### Crystals that contain arsenic: band gaps

This file holds band gaps for 8 crystals that contain arsenic. The values come from r2SCAN0 calculations run in VASP. The crystal structures were relaxed with PBEsol before these calculations. Mean atomic mass comes from the chemical formula, not from the calculations.

```
crystal            band gap (eV)  mean atomic mass (u)
Mg3As2 (P-3m1)              2.47                  44.6
Al3SbAsP (P3m1)             1.98                  51.4
B3SbAsP (P3m1)              1.88                  43.3
AlIn2As3 (P3m1)             1.87                  80.2
GaInAs2 (P-4m2)             1.59                  83.6
K2ZnCdAs2 (P-6m2)           1.34                  67.6
Ga3SbAsP (P3m1)             1.30                  72.8
In3SbAsP (P3m1)             0.82                  95.4
```

Crystals with a higher mean atomic mass mostly have a smaller band gap. There are exceptions. One exception is AlIn2As3. It has a higher mean atomic mass than K2ZnCdAs2 (80.2 u against 67.6 u), but its band gap is larger (1.87 eV against 1.34 eV). This also happens for GaInAs2 and Ga3SbAsP. GaInAs2 has a higher mean atomic mass than Ga3SbAsP (83.6 u vs. 72.8 u). Its band gap is still larger than that of Ga3SbAsP (1.59 eV vs. 1.30 eV). In the series B3SbAsP 1.88 eV, Al3SbAsP 1.98 eV, Ga3SbAsP 1.30 eV, In3SbAsP 0.82 eV, one element moves down its group. The band gap does not change in one direction. The band gap is largest for Mg3As2 and smallest for In3SbAsP. The values are 2.47 eV and 0.82 eV.

The calculations cannot tell whether each crystal can be made. Some of them are known only from calculations.